**Calculated density, minimum direct gap and formation energy of crystals that contain silicon**

The following table holds calculated density, minimum direct gap and formation energy for 11 crystals that contain silicon. We run all calculations with HSE06 in the unnamed plane-wave code.

| crystal | structure | density (g/cm³) | minimum direct gap (eV) | formation energy (eV/atom) |
|---|---|---|---|---|
| Zr2TiSiO8 | Cmm2 | 4.956 | 3.9 | −3.159 |
| HfZn2SiO6 | R3 | 7.224 | 5.4 | −2.438 |
| SiGeSn2O8 | I-4m2 | 5.898 | 3.7 | −1.828 |
| Cd2SiO4 | I4/mmm | 7.221 | 3.7 | −1.643 |
| SiSnPb2O8 | Immm | 8.115 | 1.7 | −1.348 |
| CdSiN2 | Pna2_1 | 5.928 | 3.4 | −0.616 |
| CdCuAgSiS4 | I-4 | 4.377 | 2.1 | −0.612 |
| Ag2SiSe3 | Cmc2_1 | 5.308 | 1.8 | −0.363 |
| ZnCdSi2As4 | I-4 | 4.852 | 1.7 | −0.238 |
| Mg2Si | antifluorite | 2.001 | 2.5 | −0.190 |
| Ag2SiTe3 | Cmc2_1 | 5.658 | 1.4 | −0.165 |

The table places Ag2SiTe3 at one end of the formation energy range, with −0.165 eV/atom, and Zr2TiSiO8 at the other, with −3.159 eV/atom. Crystals with a larger minimum direct gap mostly have a lower formation energy. The tendency does not hold for Mg2Si and SiSnPb2O8. With 2.5 eV against 1.7 eV, Mg2Si has the larger minimum direct gap, yet its formation energy (−0.190 eV/atom) is higher than that of SiSnPb2O8 (−1.348 eV/atom). A mean formation energy of −2.083 eV/atom holds for the 5 crystals that contain oxygen, against −0.364 eV/atom for the remaining ones.